Calculated distance to the site's neighbours, change in volume per atom and density of states near the Fermi level for a set of palladium-doped crystals

Using PBEsol within VASP, we calculated the distance to the site's neighbours, change in volume per atom and density of states near the Fermi level of 13 palladium-doped crystals. The results are collected in the table.

```
crystal   crystal structure                                                               defect  mean distance to neighbours (Å)  change in volume (%)  DOS within 0.4 eV of the Fermi level (states/eV per atom)
SrAuSi3                I4mm                                           Pd-doped, cell of 25 atoms                             2.42                 -0.82                                                      0.284
NiAs2                  Pnnm                                           Pd-doped, cell of 24 atoms                             2.47                  1.96                                                      0.368
NiRuSi4              P4/mmm                                           Pd-doped, cell of 24 atoms                             2.48                  0.81                                                      0.275
Fe7Co                 Im-3m                                           Pd-doped, cell of 32 atoms                             2.50                  1.86                                                      0.871
RuSi                 P4/mmm  Pd-doped, −0.8% biaxial strain in the (001) plane, cell of 32 atoms                             2.56                  0.74                                                      0.266
Al2Pt          antifluorite                                           Pd-doped, cell of 24 atoms                             2.56                 -0.03                                                      0.388
Zn6Ni5Au               Pmmm                                           Pd-doped, cell of 24 atoms                             2.61                  1.72                                                      0.343
MnNiSb         half-Heusler                                           Pd-doped, cell of 24 atoms                             2.61                  2.03                                                      0.305
Al2CoNi                P2/m                                           Pd-doped, cell of 32 atoms                             2.64                  1.30                                                      0.727
Al2CoRu                R-3m                                           Pd-doped, cell of 32 atoms                             2.72                  1.14                                                      0.580
ZnPt3            Cu3Au type                                           Pd-doped, cell of 32 atoms                             2.74                 -0.09                                                      0.759
TaNbRu6              P4/mmm                                           Pd-doped, cell of 32 atoms                             2.74                  0.11                                                      1.065
Zr3Ag                P4/mmm    Pd-doped, −1% biaxial strain in the (001) plane, cell of 32 atoms                             3.05                 -0.23                                                      1.240
```

Among the crystals considered, Pd-doped Zr3Ag has the highest density of states near the Fermi level (1.240 states/eV per atom), while Pd-doped RuSi has the lowest (0.266 states/eV per atom). A higher density of states near the Fermi level is, for the most part, accompanied by a larger distance to the site's neighbours. This tendency is not without exceptions. Although Pd-doped NiAs2 has the higher density of states near the Fermi level (0.368 states/eV per atom against 0.266 states/eV per atom for Pd-doped RuSi), its distance to the site's neighbours of 2.47 Å is smaller than that of Pd-doped RuSi, 2.56 Å.